# Density and lattice parameter a for a set of crystals of space group R-3m that contain bromine

Here we give the density and lattice parameter a of 7 crystals of space group R-3m that contain bromine. The values come from MACE-MPA-0+D3(BJ) calculations in MACE. Unlike the other columns, the mean atomic mass follows directly from the formula.

| crystal | density (g/cm³) | a (Å) | mean atomic mass (u) |
|---|---|---|---|
| K2BrCl | 2.4 | 4.54 | 48.4 |
| La2GeBr2 | 5.0 | 4.37 | 102.1 |
| Na2BrCl | 2.8 | 4.06 | 40.3 |
| Sr2CuBrO2 | 4.4 | 4.03 | 58.4 |
| CdBr2 | 5.3 | 3.99 | 90.7 |
| NiBr2 | 5.2 | 3.62 | 72.8 |
| HfBrN | 8.1 | 3.60 | 90.8 |

As a rule, the density is lower where the lattice parameter a is larger. The rule does not always hold. Compare La2GeBr2 and Na2BrCl: lattice parameter a 4.37 Å and 4.06 Å, density 5.0 g/cm³ and 2.8 g/cm³. Here the crystal with the larger lattice parameter a has the higher density, against the trend. NiBr2 and HfBrN have nearly the same lattice parameter a: 3.62 Å and 3.60 Å. Their density differs clearly, 5.2 g/cm³ against 8.1 g/cm³.